Using VASP at the PBEsol level, we have calculated the volume per atom and density of 7 crystals of space group Cmmm, and the table below sets them side by side.

| crystal | volume per atom (Å³) | density (g/cm³) |
|---|---|---|
| Nb2O5 | 13.7 | 4.597 |
| Ce2GaSb4As | 23.6 | 8.008 |
| YbPd4Pt | 17.2 | 12.761 |
| Sc4TeSeO4 | 15.2 | 4.925 |
| NiCu | 10.9 | 9.349 |
| Cd2NiH4 | 9.9 | 6.874 |
| Y3GaN4 | 13.3 | 6.115 |

In the table, Ce2GaSb4As has the largest volume per atom and Cd2NiH4 the smallest, with values of 23.6 Å³ and 9.9 Å³ respectively. Setting the volume per atom beside the density, we see no recognizable trend in the values of this table. The relation we use throughout is that density equals mean atomic mass divided by volume per atom. With the mass in u and the volume in Å³, the factor 1.6605 converts this to g/cm³.